# Calculated Debye temperature, volume per atom and bulk modulus for crystals that contain magnesium

Below are the Debye temperature, volume per atom and bulk modulus of 16 crystals that contain magnesium. All values come from MACE-MPA-0 calculations run in MACE.

```
crystal	elastic Debye temperature (K)	volume per atom (Å³)	bulk modulus (GPa)
Mg2ZnCdSe4 (R-3m)	273.34	21.2	63.5
Mg3B2Se6 (Pnnm)	276.53	22.0	45.8
MgCdS2 (P-3m1)	284.21	19.5	75.2
Mg3Cd4O7 (R3m)	300.40	14.9	90.8
PrMg3 (Fm-3m)	307.19	25.4	38.5
LiMg2Zn (Heusler)	363.97	18.0	34.1
Li4Mg2SiSn (Cmm2)	399.02	17.6	39.7
YMg2NbO6 (Cc)	402.38	13.6	97.8
Mg3B2S6 (Pnnm)	425.55	18.4	59.4
MgZnAl4S8 (F-43m)	469.91	18.7	90.5
MgZr2O5 (Cmcm)	490.31	14.1	127.4
MgZn2CdSi2O8 (C2/m)	543.46	10.6	165.2
Mg2NbGeO6 (R3)	560.75	10.8	134.5
Mg3Al2SnO8 (Cm)	627.95	11.0	160.9
Mg4SiSnO8 (C2/m)	639.37	11.0	142.7
Mg4ZnO5 (Immm)	758.81	9.7	152.7
```

MgZn2CdSi2O8 shows the highest bulk modulus in the table (165.2 GPa). The lowest bulk modulus belongs to LiMg2Zn (34.1 GPa). Ranked by bulk modulus, the crystals largely fall in the reverse order in volume per atom, but the match is not exact. One exception is Mg2ZnCdSe4 compared with LiMg2Zn. Its bulk modulus of 63.5 GPa exceeds the 34.1 GPa of LiMg2Zn, while its volume per atom of 21.2 Å³ is larger than the 18.0 Å³ of LiMg2Zn.